## Density of states near the Fermi level and work function for a set of films with (11-20) faces

The density of states near the Fermi level and work function listed here for 13 films with (11-20) faces are calculated values (PBE, VASP). Geometries come from an earlier relaxation with PBEsol.

| crystal | crystal structure | film | DOS within 0.2 eV of the Fermi level (states/eV per atom) | work function (eV) |
|---|---|---|---|---|
| NiPd(11-20) | R-3m | 8.0 Å | 1.577 | 4.663 |
| ZrHfN2(11-20) | P-6m2 | 9.4 Å | 0.510 | 3.821 |
| VN(11-20) | WC type | 4.1 Å | 1.016 | 3.971 |
| ZrMoP2(11-20) | P-6m2 | 9.9 Å | 0.623 | 3.924 |
| NbN(11-20) | WC type | 10.3 Å | 0.468 | 4.051 |
| YSi2(11-20) | P6/mmm | 4.1 Å | 0.833 | 4.306 |
| RhTe2(11-20) | CdI2 type | 9.8 Å | 0.604 | 4.795 |
| TaNbN2(11-20) | P-6m2 | 5.9 Å | 0.540 | 4.176 |
| CdCuSe2(11-20) | R3m | 6.0 Å | 0.938 | 5.468 |
| MoP(11-20) | WC type | 6.4 Å | 0.751 | 4.535 |
| In2Bi(11-20) | P6_3/mmc | 10.8 Å | 0.472 | 3.967 |
| Al3NiCu(11-20) | P3m1 | 6.1 Å | 0.361 | 4.569 |
| Si2GeSnC2(11-20) | P3m1 | 7.0 Å | 0.423 | 4.680 |

The table shows no clear relation between density of states near the Fermi level and work function. Averaged over the 4 crystals that contain nitrogen, the work function is 4.005 eV, against 4.545 eV for the rest. CdCuSe2(11-20) has the largest work function in the table (5.468 eV), and ZrHfN2(11-20) has the smallest work function (3.821 eV).